**Table of effective electron mass, Young's modulus and Poisson's ratio for crystals that contain chlorine**

Here are 10 crystals that contain chlorine. The effective electron mass, Young's modulus and Poisson's ratio in each row come from PBE+D3(BJ) calculations run in the unnamed code.

```
crystal	structure	electron mass (mₑ)	Young's modulus (GPa)	Poisson's ratio
Zr2TiSnN4Cl4	Fmm2	0.666	65.79	0.2242
LuTlAsCl	R3m	0.722	33.99	0.2601
CaMg3Cl8	C2/m	0.403	28.82	0.2619
Ca3MgCl8	C2/m	0.653	25.32	0.2656
MgZnCl4	C2/m	0.469	30.63	0.2771
Al2PBrCl2	P2/m	0.558	18.75	0.2787
CdCl2	R-3m	0.376	25.31	0.2932
Ti2Cd2P3Cl3	C2/m	0.971	44.61	0.3044
AsCl5	P2_1/c	1.126	6.87	0.3076
Cd2Bi2BrClO4	Pm	0.588	46.89	0.3249
```

The effective electron mass ranges from 0.376 mₑ for CdCl2 up to 1.126 mₑ for AsCl5. The Young's modulus and the effective electron mass vary here without any clear connection. The 3 crystals that contain magnesium have a mean effective electron mass of 0.508 mₑ. The others average 0.715 mₑ.